Data for crystals of space group P-4m2 that contain carbon: calculated band gaps

Listed here are 6 crystals of space group P-4m2 that contain carbon with their band gaps. These are calculated values, obtained with PBE in SIESTA 5.4.2, not measurements. Before these calculations, the structures had been relaxed with another method, PBEsol. The mean atomic mass needs no calculation of this kind, since it is fixed by the formula of each crystal. Measured band gaps are usually larger than those calculated with PBE.

| crystal | band gap (eV) | mean atomic mass (u) |
|---|---|---|
| Mn3In2Ru3C2 | 0.000 | 72.2 |
| HfSi3C4 | 0.612 | 38.8 |
| Mn3In2Re3C2 | 0.000 | 97.7 |
| NbSi3C4 | 0.000 | 28.2 |
| TiSiC2 | 0.402 | 25.0 |
| TiSi3C4 | 1.067 | 22.5 |

Broadly, the mean atomic mass moves against the band gap: a larger band gap mostly goes with a lower mean atomic mass. HfSi3C4 and NbSi3C4 show an exception. The band gap is larger for HfSi3C4 (0.612 eV, against 0.000 eV for NbSi3C4), yet the mean atomic mass of HfSi3C4 is higher: 38.8 u against 28.2 u.